Listed here are 10 crystals of space group R-3m together with their volume per atom and elastic constant C33, which were obtained from SevenNet-0 calculations in SevenNet 0.13.0.

| crystal | volume per atom (Å³) | C33 (GPa) |
|---|---|---|
| Sn2SeS | 26.43 | 64.41 |
| CuSbS2 | 19.08 | 98.40 |
| GaIn3H12 | 15.23 | 50.74 |
| V3Mo2 | 14.38 | 278.89 |
| CuScO2 | 13.05 | 342.52 |
| TaCo2Ni | 12.12 | 339.11 |
| Zr3HfO8 | 11.25 | 314.95 |
| CuPtO2 | 11.03 | 635.08 |
| Zn2Al3InO8 | 10.63 | 321.81 |
| WB3 | 9.34 | 365.56 |

Moving to entries with a larger volume per atom, one usually finds that the elastic constant C33 is lower. This does not hold for CuScO2 compared with Zr3HfO8. With a larger volume per atom, 13.05 Å³ versus 11.25 Å³, CuScO2 nonetheless has a higher elastic constant C33, 342.52 GPa versus 314.95 GPa. Of all entries, WB3 has the smallest volume per atom at 9.34 Å³, whereas Sn2SeS reaches 26.43 Å³, the largest volume per atom listed. A mean volume per atom of 11.49 Å³ is found for the 4 entries that contain oxygen, while the remaining entries give 16.10 Å³.